Calculated density of states near the Fermi level and net spin moment per atom of sheets that contain vanadium

Calculated values of density of states near the Fermi level and net spin moment per atom are given below for 14 sheets that contain vanadium. All calculations were performed with LDA in VASP. The calculations were performed on structures relaxed in advance with PBE+D3(BJ).

```
crystal	form	DOS within 0.2 eV of the Fermi level (states/eV per atom)	net moment per atom (μB)
VSnS4	3 layers	0.47	0.101
VAlTe2Se2	2 layers	0.53	0.095
VSnSeS3	single layer	0.53	0.072
HfVSe4	2 layers	0.57	0.151
ZrHfVSe6	2 layers	0.57	0.196
HfVS4	single layer	0.59	0.139
TiVS4	2 layers	0.60	0.000
ZrVAs2Cl2	2 layers	0.67	0.117
VSe2	3 layers	0.76	0.000
VSeS	4 layers	0.78	0.198
VPBr	2 layers	0.82	0.335
V4Te6SeS	single layer	0.86	0.076
VTe2	single layer	0.86	0.088
VS2	4 layers	0.90	0.123
```

Within this set, the net spin moment per atom and the density of states near the Fermi level vary without a clear connection. The crystals ZrHfVSe6 and VSeS have nearly the same net spin moment per atom (0.196 μB and 0.198 μB) but clearly different values of density of states near the Fermi level (0.57 states/eV per atom and 0.78 states/eV per atom).